Calculated values of formation energy, density of states near the Fermi level and lattice parameter c for crystals of space group P6_3/mmc that contain chlorine

The following table gives calculated values of the formation energy, density of states near the Fermi level and lattice parameter c for 6 crystals of space group P6_3/mmc that contain chlorine. All calculations were carried out with PBE in VASP 6.6.1.

| crystal | formation energy (eV/atom) | DOS within 0.2 eV of the Fermi level (states/eV per atom) | c (Å) |
|---|---|---|---|
| CsZrCl3 | -1.71 | 0.451 | 5.61 |
| CsScCl3 | -2.01 | 0.457 | 6.00 |
| CsTiCl3 | -1.73 | 0.509 | 5.66 |
| CsCoCl3 | -1.22 | 0.755 | 5.93 |
| CsCuCl3 | -1.13 | 0.817 | 6.04 |
| CsInCl3 | -1.33 | 0.818 | 6.89 |

The density of states near the Fermi level ranged from 0.451 states/eV per atom for CsZrCl3 to 0.818 states/eV per atom for CsInCl3. The lattice parameter c and the density of states near the Fermi level went largely together: a larger lattice parameter c usually came with a higher density of states near the Fermi level. An exception was found in CsScCl3 and CsTiCl3. Although the lattice parameter c was larger for CsScCl3 (6.00 Å) than for CsTiCl3 (5.66 Å), the density of states near the Fermi level of CsScCl3 was lower: 0.457 states/eV per atom against 0.509 states/eV per atom. For CsScCl3 and CsCuCl3, the lattice parameter c was almost the same (6.00 Å and 6.04 Å), while the density of states near the Fermi level was not (0.457 states/eV per atom and 0.817 states/eV per atom).